## Table of defect formation energy and outward shift of the neighbours for point defects in crystals that contain nitrogen

The table lists the defect formation energy and outward shift of the neighbours of 9 point defects in crystals that contain nitrogen, as calculated with MACE-MPA-0 in MACE.

| crystal | crystal structure | defect | defect formation energy (eV) | mean outward shift of neighbours (Å) |
|---|---|---|---|---|
| Sn3N4 | P31c | N vacancy (site 2 of 4), cell of 27 atoms | 0.1 | -0.19 |
| TaWMoN3 | Pmn2_1 | Mo vacancy, cell of 23 atoms | 0.4 | 0.02 |
| Al3AsN2 | Imm2 | As vacancy, cell of 29 atoms | 1.9 | -0.06 |
| Ti2NbN3 | C2/m | Ti vacancy (site 1 of 2), cell of 23 atoms | 3.2 | 0.06 |
| AlBPN | P3m1 | N vacancy, −1% biaxial strain in the (0001) plane, cell of 35 atoms | 3.5 | -0.18 |
| ZrHf3C2N2 | Pmm2 | N vacancy (next to 6 Hf), cell of 31 atoms | 3.9 | 0.06 |
| ScTiN2 | R-3m | Sc vacancy, cell of 27 atoms | 4.1 | 0.09 |
| Al4GaN5 | C2/m | Al vacancy (site 2 of 2), cell of 29 atoms | 5.6 | 0.15 |
| ScAl3Ga4N8 | Pm | Al vacancy (site 3 of 3), cell of 31 atoms | 8.2 | 0.32 |

The table shows a tendency for the outward shift of the neighbours to be larger in crystals whose defect formation energy is higher. One exception concerns the N vacancy in AlBPN and the Mo vacancy in TaWMoN3. The defect formation energy is higher for the N vacancy in AlBPN (3.5 eV) than for the Mo vacancy in TaWMoN3 (0.4 eV), while the outward shift of the neighbours of the N vacancy in AlBPN, at -0.18 Å, is smaller than that of the Mo vacancy in TaWMoN3, at 0.02 Å. Among these crystals, the outward shift of the neighbours of the Al vacancy in ScAl3Ga4N8 is the largest, at 0.32 Å. That of the N vacancy in Sn3N4 is the smallest, at -0.19 Å. Each defect is taken to be neutral, and its energy is referred to the pure elements as the source and sink of atoms.